The table lists the minimum direct gap, density and volume per atom of 17 crystals of three elements, calculated with PBE in VASP.

```
crystal   structure  minimum direct gap (eV)  density (g/cm³)  volume per atom (Å³)
InAlN2       Pmc2_1                      1.3             5.38                 13.10
ScAl3O6          R3                      5.2             3.89                  9.48
Pb4Se3S      P4/mmm                      0.4             7.81                 29.17
MgZn7O8        P3m1                      0.9             5.11                 12.38
YInTe3           Cc                      0.6             5.19                 37.55
Al5GaSb6         Cm                      0.8             4.28                 30.21
Na2CO3         C2/m                      3.9             2.45                 11.97
B2SbP          P3m1                      1.1             4.83                 14.97
Mg2Zn3O5       C2/m                      2.6             5.41                  9.96
KNbSe2     P6_3/mmc                      1.1             5.17                 23.26
Tl3BrF2       P-6m2                      2.1             7.46                 27.10
CrHO2          Pnma                      1.5             4.24                  8.33
CdSiO3          R32                      2.0             5.92                 10.57
Sr2WO5         Pnma                      2.9             6.43                 14.18
Ti3N2O3      Cmc2_1                      1.8             3.88                 11.73
Ga5InN6        P2/m                      1.2             7.17                 10.57
Ga3AlN4          Pc                      2.3             5.28                 11.48
```

- Of all entries, Pb4Se3S has the highest density (7.81 g/cm³). The lowest belongs to Na2CO3 (2.45 g/cm³).
- In this table, the density and the volume per atom show no clear relation.
- Dividing the mean atomic mass in u by the volume per atom in Å³ and multiplying by 1.6605 yields the density in g/cm³.
- YInTe3 and Ga3AlN4 have nearly the same density (5.19 g/cm³ and 5.28 g/cm³) but clearly different volumes per atom (37.55 Å³ and 11.48 Å³).